Table of lattice parameter a, formation energy and density of states near the Fermi level for crystals of the Cu3Au type that contain palladium

This table lists the lattice parameter a, formation energy and density of states near the Fermi level of 10 crystals of the Cu3Au type that contain palladium, as calculated with PBEsol in Quantum ESPRESSO 7.5.

```
crystal   a (Å)  formation energy (eV/atom)  DOS within 0.2 eV of the Fermi level (states/eV per atom)
Co3Pd    3.5940                      0.0742                                                       1.11
NiPd3    3.7974                      0.0351                                                       1.77
V3Pd     3.7782                      0.0069                                                       1.61
Au3Pd    4.0279                     -0.0731                                                       0.35
Cu3Pd    3.6532                     -0.0971                                                       0.38
FePd3    3.8302                     -0.0979                                                       0.85
Cd3Pd    4.1654                     -0.2328                                                       0.30
VPd3     3.8407                     -0.2476                                                       1.14
TaPd3    3.9181                     -0.3436                                                       1.59
LaPd3    4.1551                     -0.7863                                                       0.25
```

With 0.0742 eV/atom, Co3Pd has the highest formation energy listed, while LaPd3 has the lowest at -0.7863 eV/atom. In most cases, the crystals whose formation energy is higher have a smaller lattice parameter a. Against the tendency, NiPd3 has a higher formation energy than Cu3Pd (0.0351 eV/atom against -0.0971 eV/atom) and still a lattice parameter a that is larger, 3.7974 Å against 3.6532 Å. Au3Pd and FePd3 also run against the trend. With -0.0731 eV/atom against -0.0979 eV/atom, Au3Pd has the higher formation energy, but its lattice parameter a of 4.0279 Å is larger than the 3.8302 Å found for FePd3.